We now look at 13 crystals that contain nitrogen. Their density and longitudinal speed of sound, as given below, come from PET-MAD-S 1.6 calculations carried out in UPET.

| crystal | structure | density (g/cm³) | longitudinal speed of sound (km/s) |
|---|---|---|---|
| ZnCd2N2 | I4/mmm | 7.338 | 4.79 |
| Zr2Pb2N3F3 | Pmmm | 7.664 | 5.05 |
| Ru3WN4 | P-3m1 | 11.033 | 5.16 |
| TiTa2N3 | I4/mmm | 12.027 | 5.89 |
| Ge2SnN4 | Pm | 5.555 | 6.04 |
| V4N | Pm-3m | 6.048 | 6.05 |
| YGaN2 | P-4m2 | 5.322 | 6.08 |
| ZrHfNbN3 | Imm2 | 9.688 | 6.12 |
| Al2GaAsN2 | I-4m2 | 4.465 | 7.12 |
| Zr2TiNbN4 | C2/m | 7.063 | 7.44 |
| YScN2 | Cm | 5.160 | 8.09 |
| Al4N3F3 | C2 | 3.539 | 8.27 |
| YSc2N3 | I4/mmm | 4.875 | 8.57 |

There is a general tendency for the longitudinal speed of sound to be lower in crystals whose density is higher. Compare TiTa2N3 with ZnCd2N2. Although the density of TiTa2N3 (12.027 g/cm³) is higher than that of ZnCd2N2 (7.338 g/cm³), the longitudinal speed of sound of TiTa2N3 (5.89 km/s) is higher than that of ZnCd2N2 (4.79 km/s).

The density ranges from 3.539 g/cm³ for Al4N3F3 up to 12.027 g/cm³ for TiTa2N3. If we separate out the 3 crystals that contain yttrium, their density averages 5.119 g/cm³. For the rest, the average is 7.442 g/cm³. We should keep in mind that these results do not show whether each crystal can be made. Some are known only from calculations.